### Computed outward shift of the neighbours, defect formation energy, maximum shift of a host atom and density of states near the Fermi level for point defects in crystals that contain oxygen

The following table contains calculated outward shift of the neighbours, defect formation energy, maximum shift of a host atom and density of states near the Fermi level for 6 point defects in crystals that contain oxygen. The calculations were done with PBEsol in the unnamed code.

```json
[
  {"crystal": "SrGeO3", "crystal structure": "cubic perovskite", "defect": "Ge-on-Sr antisite, cell of 40 atoms", "mean outward shift of neighbours (Å)": 0.01, "defect formation energy (eV)": 5.3, "max. shift of a host atom (Å)": 0.26, "DOS within 0.4 eV of the Fermi level (states/eV per atom)": 0.042},
  {"crystal": "Na2IrO3", "crystal structure": "C2/m", "defect": "O vacancy (site 2 of 2), cell of 35 atoms", "mean outward shift of neighbours (Å)": -0.01, "defect formation energy (eV)": 3.4, "max. shift of a host atom (Å)": 0.19, "DOS within 0.4 eV of the Fermi level (states/eV per atom)": 0.499},
  {"crystal": "Mg6ZnCrO8", "crystal structure": "P4/mmm", "defect": "O vacancy (next to 2 Cr and 4 Mg), cell of 31 atoms", "mean outward shift of neighbours (Å)": -0.02, "defect formation energy (eV)": 5.5, "max. shift of a host atom (Å)": 0.10, "DOS within 0.4 eV of the Fermi level (states/eV per atom)": 0.070},
  {"crystal": "AuO", "crystal structure": "C2/c", "defect": "Au vacancy (next to 2 O), cell of 31 atoms", "mean outward shift of neighbours (Å)": 0.02, "defect formation energy (eV)": 0.3, "max. shift of a host atom (Å)": 0.07, "DOS within 0.4 eV of the Fermi level (states/eV per atom)": 0.190},
  {"crystal": "Ti3VO8", "crystal structure": "C2/m", "defect": "V-on-Ti antisite (site 1 of 2), cell of 36 atoms", "mean outward shift of neighbours (Å)": -0.03, "defect formation energy (eV)": 2.1, "max. shift of a host atom (Å)": 0.05, "DOS within 0.4 eV of the Fermi level (states/eV per atom)": 0.328},
  {"crystal": "Sc3InO", "crystal structure": "Pm-3m", "defect": "In vacancy, cell of 34 atoms", "mean outward shift of neighbours (Å)": 0.00, "defect formation energy (eV)": 3.6, "max. shift of a host atom (Å)": 0.02, "DOS within 0.4 eV of the Fermi level (states/eV per atom)": 0.719}
]
```

In general, the maximum shift of a host atom is smaller where the density of states near the Fermi level is higher, though not in every case. The tendency does not hold for the O vacancy in Na2IrO3 and the Au vacancy in AuO. The density of states near the Fermi level of the O vacancy in Na2IrO3 is higher (0.499 states/eV per atom, against 0.190 states/eV per atom for the Au vacancy in AuO). Its maximum shift of a host atom is larger (0.19 Å, against 0.07 Å). In this set, the density of states near the Fermi level is highest for the In vacancy in Sc3InO and lowest for the Ge-on-Sr antisite in SrGeO3.

Each defect is neutral. Atoms added or removed are exchanged with the pure elements, and the energies are given on that basis.